A comparison of maximum gap near the Fermi level and maximum atomic spin moment for point defects in crystals that contain lithium

This table gives calculated values of the maximum gap near the Fermi level and maximum atomic spin moment for 7 point defects in crystals that contain lithium, with every calculation done in CP2K at the PBEsol level.

```
crystal       crystal structure                                                              defect  max. gap near the Fermi level (eV)  max. spin moment of an atom (μB)
LiAlH4                    P-43m                                          Cd-doped, cell of 48 atoms                                 3.1                              0.16
Li3N                     P6/mmm  Pt-doped, +1% biaxial strain in the (0001) plane, cell of 32 atoms                                 0.3                              0.35
Li2HfMoO6                    R3                                    F interstitial, cell of 41 atoms                                 1.0                              0.47
Na3Ca2LiI2N2               Fmmm                                          Sb-doped, cell of 30 atoms                                 0.2                              0.48
RbLiSe                   P4/nmm                                    H interstitial, cell of 25 atoms                                 1.9                              0.56
LiAlO2                 P4_12_12                                        Al vacancy, cell of 31 atoms                                 4.1                              0.68
Li2MnO2                   P-3m1                                                               25% N                                 0.5                              4.72
```

Comparing the maximum gap near the Fermi level with the maximum atomic spin moment, no clear relation between the two can be seen for these crystals. The maximum gap near the Fermi level ranges from 0.2 eV for Sb-doped Na3Ca2LiI2N2, which has the smallest maximum gap near the Fermi level, up to 4.1 eV for the Al vacancy in LiAlO2, which has the largest maximum gap near the Fermi level.